**Computed minimum optical phonon frequency, longitudinal speed of sound and elastic constant C12 for a set of crystals of space group P-43m**

We calculated the minimum optical phonon frequency, longitudinal speed of sound and elastic constant C12 of 9 crystals of space group P-43m with PET-OMat-S, using UPET, and the results are collected in the following table.

\begin{tabular}{lrrr}
\hline
crystal & min. optical phonon at Γ (cm⁻¹) & longitudinal speed of sound (km/s) & C12 (GPa) \\
\hline
Na3CaYTe4 & 21.66 & 3.200 & 22 \\
Na3SrYSe4 & 45.75 & 3.661 & 24 \\
Si3Bi4 & 45.00 & 2.914 & 29 \\
Mg3Cu3Bi4 & -41.63 & 2.605 & 41 \\
Si5Sn3 & 67.36 & 5.275 & 42 \\
Mg3Cu3Sb4 & 10.65 & 3.476 & 45 \\
Mg3Cu3As4 & 40.97 & 4.327 & 53 \\
Mg3Cu3P4 & 71.71 & 5.461 & 59 \\
Nb4Co4SiGe3 & 135.06 & 6.301 & 116 \\
\hline
\end{tabular}

Crystals with a higher elastic constant C12 tend to have a higher longitudinal speed of sound as well. One departure from the trend involves Mg3Cu3Bi4 and Na3CaYTe4: Mg3Cu3Bi4 has the higher elastic constant C12 of the two (41 GPa versus 22 GPa) but the lower longitudinal speed of sound (2.605 km/s versus 3.200 km/s).

As is customary, an imaginary phonon frequency is given in the table as a negative value, which signals that the structure is not stable in its present form.